For 16 crystals of four elements, the table shows Poisson's ratio and elastic constant C12. These are results of PBEsol calculations run in the unnamed plane-wave code.

| crystal | Poisson's ratio | C12 (GPa) |
|---|---|---|
| ZrHfMo4N6 (P312) | 0.234 | 201.54 |
| TiTaAlW (F-43m) | 0.360 | 169.28 |
| Sc2GaInO6 (R3) | 0.316 | 162.20 |
| TiAl5WMo (P4/mmm) | 0.326 | 157.03 |
| NbAlNiRu (P4mm) | 0.355 | 153.71 |
| TaNb2MoC2 (P3m1) | 0.287 | 152.19 |
| Ba2AlRuO6 (Fm-3m) | 0.256 | 123.40 |
| Li2NbVO6 (P4/m) | 0.226 | 107.60 |
| Cu2SiSnP4 (I-4) | 0.395 | 90.94 |
| AlGaIn2Se6 (P-6m2) | 0.361 | 68.51 |
| AlGaPN (R3m) | 0.282 | 65.91 |
| CaGaAsO (P6_3mc) | 0.264 | 51.52 |
| Ga5SbAsP3 (R3m) | 0.257 | 45.80 |
| TiTa2NbGe4 (I-4m2) | 0.326 | 44.34 |
| Ca6SiGeN2 (Fm-3m) | 0.224 | 36.45 |
| Cs2ScInBr6 (Fm-3m) | 0.365 | 6.71 |

The Poisson's ratio and the elastic constant C12 show no obvious connection here. Cu2SiSnP4 has the highest Poisson's ratio in the table, at 0.395, and Ca6SiGeN2 the lowest, at 0.224.

NbAlNiRu and AlGaIn2Se6 have nearly the same Poisson's ratio (0.355 and 0.361) but clearly different elastic constant C12: 153.71 GPa against 68.51 GPa. Among the crystals, the 3 that contain nitrogen average 0.247 in Poisson's ratio. The others average 0.315.